Here we turn to 9 iodine-doped crystals. Their substitution energy, distance to the site's neighbours and change in volume per atom, as listed in the table, come from calculations with PBE+D3(BJ) performed in the unnamed code.

```
crystal      crystal structure                                                               defect  substitution energy (eV)  mean distance to neighbours (Å)  change in volume (%)
SnS2                 CdI2 type  I-doped, +1.6% biaxial strain in the (0001) plane, cell of 27 atoms                       0.4                             3.00                  4.62
ZrMoS4                   P-6m2  I-doped, −1.6% biaxial strain in the (0001) plane, cell of 24 atoms                       0.4                             2.92                  3.57
Bi3Te2S                  P-3m1                                            I-doped, cell of 36 atoms                       0.1                             3.21                  3.03
MnBi2Te2Se2                 Cm                                            I-doped, cell of 28 atoms                       0.5                             3.20                  2.99
HfTiCl8                     P2                                            I-doped, cell of 30 atoms                       0.9                             2.85                  2.91
Ga3InSeS3                 P3m1                                            I-doped, cell of 32 atoms                       1.3                             2.81                  1.88
W2Mo2Se7S                   Cm                                            I-doped, cell of 24 atoms                       1.4                             2.76                  1.61
W3MoTe8                     Pm                                            I-doped, cell of 24 atoms                      -0.1                             2.85                  1.40
PtTe2                CdI2 type                                            I-doped, cell of 27 atoms                       0.3                             2.82                  1.13
```

The change in volume per atom ranges from 1.13 % for I-doped PtTe2 to 4.62 % for I-doped SnS2. Crystals with a larger distance to the site's neighbours tend to have a larger change in volume per atom as well.

Counter to this trend, the distance to the site's neighbours of I-doped Bi3Te2S (3.21 Å) is larger than that of I-doped SnS2 (3.00 Å), and yet the change in volume per atom of I-doped Bi3Te2S (3.03 %) is smaller than that of I-doped SnS2 (4.62 %). Another departure concerns I-doped MnBi2Te2Se2, whose distance to the site's neighbours of 3.20 Å is larger than the 2.92 Å of I-doped ZrMoS4. Even so, the change in volume per atom of I-doped MnBi2Te2Se2 (2.99 %) is smaller than that of I-doped ZrMoS4 (3.57 %).